The table below lists the density, maximum atomic spin moment and mean nearest-neighbour distance of 9 crystals of space group P6_322, all calculated with PBEsol in VASP.

| crystal | density (g/cm³) | max. spin moment of an atom (μB) | mean nearest-neighbour distance (Å) |
|---|---|---|---|
| Co3N | 8.59 | 0.83 | 1.848 |
| Fe3N | 7.79 | 1.96 | 1.877 |
| Ni3O | 8.02 | 0.29 | 1.933 |
| BaFe2O4 | 4.81 | 3.35 | 1.964 |
| BaFe2Se4 | 4.72 | 2.87 | 2.453 |
| Nb3NiSe6 | 7.18 | 0.49 | 2.492 |
| Nb3CrSe6 | 6.97 | 2.79 | 2.517 |
| Nb3VSe6 | 6.89 | 1.82 | 2.525 |
| Nb3MnSe6 | 6.85 | 3.69 | 2.551 |

Co3N came out with the highest density (8.59 g/cm³), while BaFe2Se4 had the lowest density (4.72 g/cm³). A larger maximum atomic spin moment tended to go with a lower density in this table. One case ran the other way: Nb3MnSe6, with the larger maximum atomic spin moment (3.69 μB against 2.87 μB for BaFe2Se4), had a density of 6.85 g/cm³, higher than the 4.72 g/cm³ of BaFe2Se4. The 3 crystals that contain iron had a mean density of 5.77 g/cm³. The others had a mean of 7.42 g/cm³.